We calculated the maximum atomic spin moments of 9 crystals of space group P-6m2 with LDA, using CP2K 2026.2, and collected the results in this table. For the structures, we relied on a prior relaxation with PBE. No calculation is needed for the mean atomic mass, since the formula fixes it.

| crystal | max. spin moment of an atom (μB) | mean atomic mass (u) |
|---|---|---|
| Mn2BiCl | 4.48 | 89 |
| Mn2SbCl | 4.40 | 67 |
| Mn2AsCl | 4.29 | 55 |
| MnIn2FeO6 | 4.07 | 44 |
| Mn2PCl | 4.04 | 44 |
| Mn4Bi3As | 3.89 | 115 |
| Mn6GaBi | 2.31 | 76 |
| Cr3Fe3Sn2 | 0.00 | 70 |
| TiCo4Ge | 0.00 | 59 |

Here the maximum atomic spin moment rises steadily as one element moves down its group: Mn2PCl 4.04 μB, Mn2AsCl 4.29 μB, Mn2SbCl 4.40 μB, Mn2BiCl 4.48 μB. In this table, the maximum atomic spin moment and the mean atomic mass don't seem to be related in any clear way. The 4 crystals that contain chlorine have a mean maximum atomic spin moment of 4.30 μB, the others one of 2.05 μB.